Calculated elastic constant C12, Poisson's ratio and elastic constant C44 for crystals of space group P3m1

This entry records elastic constant C12, Poisson's ratio and elastic constant C44 for 19 crystals of space group P3m1. None of the values are measured: each comes from a MACE-MPA-0 calculation in MACE 0.3.16.

| crystal | C12 (GPa) | Poisson's ratio | C44 (GPa) |
|---|---|---|---|
| Al2Ga4PN5 | 78 | 0.27 | 59 |
| EuZn2AsP | 39 | 0.28 | 28 |
| MnFe2Ni | 122 | 0.28 | 55 |
| MgGeSbN | 39 | 0.29 | 18 |
| Al2Ga6SbAs7 | 50 | 0.30 | 26 |
| ZrNb2WN4 | 183 | 0.30 | 134 |
| SnPb2SeS2 | 29 | 0.31 | 26 |
| GaIn5SbAs5 | 36 | 0.32 | 18 |
| CuRu | 170 | 0.32 | 71 |
| YAlInN3 | 135 | 0.32 | 68 |
| FeCoPd | 106 | 0.32 | 63 |
| Ge3Sn2C | 48 | 0.34 | 21 |
| Al2In2Sb2PN | 48 | 0.34 | 19 |
| HfTiMo2CN3 | 192 | 0.34 | 65 |
| Mg3Te2Se | 31 | 0.35 | 11 |
| LaNdO3 | 119 | 0.36 | 61 |
| Mg8Hg4TeSe4S7 | 35 | 0.36 | 13 |
| NbCrMo | 206 | 0.38 | 111 |
| GdLuO3 | 154 | 0.39 | 75 |

For elastic constant C12, the extremes are NbCrMo at 206 GPa and SnPb2SeS2 at 29 GPa, the former being the highest and the latter the lowest in the set. By and large, the elastic constant C12 rises with the elastic constant C44. Crystals whose elastic constant C44 is higher tend to have an elastic constant C12 that is higher.

It does not hold for SnPb2SeS2 against MgGeSbN: elastic constant C44 26 GPa against 18 GPa, but elastic constant C12 29 GPa against 39 GPa, so the elastic constant C12 of SnPb2SeS2 is lower. GdLuO3 and HfTiMo2CN3 are a further exception: GdLuO3 has the higher elastic constant C44 (75 GPa against 65 GPa), yet its elastic constant C12 is lower, at 154 GPa against 192 GPa. The 3 crystals that contain selenium have a mean elastic constant C12 of 32 GPa, against 108 GPa for the others.